# Calculated band gaps for crystals that contain germanium

Below are band gaps of 16 crystals that contain germanium. We calculated them with VASP 6.6.1 at the G0W0@PBEsol level. The crystal structures were relaxed beforehand with PBEsol. Mean atomic masses were not calculated. They were taken from the formulas.

| crystal | structure | band gap (eV) | mean atomic mass (u) |
|---|---|---|---|
| Si3GeO8 | Immm | 6.6 | 23.7 |
| Si3GeC4 | P3m1 | 2.8 | 25.6 |
| ZrSi2GeO8 | P2/m | 3.5 | 29.0 |
| SiGe3O8 | R-3 | 3.4 | 31.2 |
| MgGeN2 | P3m1 | 1.3 | 31.2 |
| YScSiGeO7 | P1 | 6.7 | 31.5 |
| CsNaGeF6 | F-43m | 10.3 | 38.1 |
| Si2Ge | Imma | 0.9 | 42.9 |
| Si2Ge | C2/m | 1.0 | 42.9 |
| SiGe | Cm | 0.9 | 50.4 |
| SiGe | P2_1/m | 0.9 | 50.4 |
| Si4GeSn | Imm2 | 0.7 | 50.6 |
| GeSnS2 | Cmc2_1 | 0.8 | 63.9 |
| CsGeBr3 | R3m | 1.1 | 89.1 |
| Ti2Pt2SiGe | P-4m2 | 1.3 | 97.8 |
| Tl2Ge2I3Br3 | Cm | 0.9 | 117.4 |

Of all entries, CsNaGeF6 has the largest band gap, 10.3 eV. Si4GeSn has the smallest one, 0.7 eV. In this table, the band gap tends to drop as the mean atomic mass rises. CsNaGeF6 breaks the pattern when set beside Si3GeC4. Its mean atomic mass is higher (38.1 u against 25.6 u). Its band gap, however, is larger (10.3 eV against 2.8 eV).